Films that contain magnesium: work function and density of states near the Fermi level

For 16 films that contain magnesium I have put together the work function and density of states near the Fermi level below. None of these numbers are measured. They come from r2SCAN calculations run in VASP. The crystal structures themselves had been relaxed beforehand with a different method, PBEsol.

```
crystal	crystal structure	film	work function (eV)	DOS within 0.2 eV of the Fermi level (states/eV per atom)
Sr2Mg(10-10)	–	11 Å, Mg at the surface	2.91	1.12
Mg2Zr5Hf3(11-20)	–	8 Å, Mg at the surface	3.31	0.98
Mg3Sc(111)	Cu3Au type	10.3 Å	3.73	0.88
MgPdO2(10-10)	R-3m	5.3 Å	5.28	0.84
MgScPt2(111)	–	8 Å, Pt at the surface	3.62	0.77
LaMgAg2(110)	–	10 Å, La at the surface	2.64	0.74
MgInCd(010)	–	9 Å, Cd at the surface	3.80	0.56
Y2MgC2(11-20)	P-6m2	3.7 Å	3.08	0.50
Li2Mg(0001)	–	15 Å, Mg at the surface	3.98	0.49
MgIn2(010)	–	9 Å, In at the surface	4.03	0.48
LiMg2Pt(110)	Heusler	6.8 Å	3.85	0.42
Mg2Bi(010)	Amm2	5.3 Å	3.17	0.39
MgAl2Cu(001)	Cmcm	10.6 Å	4.29	0.39
Mg2Al3CdCu2(001)	–	14 Å, Cd at the surface	4.04	0.37
Mg2Hg(100)	Pnma	6.1 Å	3.55	0.37
MgTa2CdN4(110)	–	9 Å, Cd at the surface	2.75	0.28
```

The work function is largest for MgPdO2(10-10) (5.28 eV) and smallest for LaMgAg2(110) (2.64 eV). I could not find any clear connection between the density of states near the Fermi level and the work function in these crystals.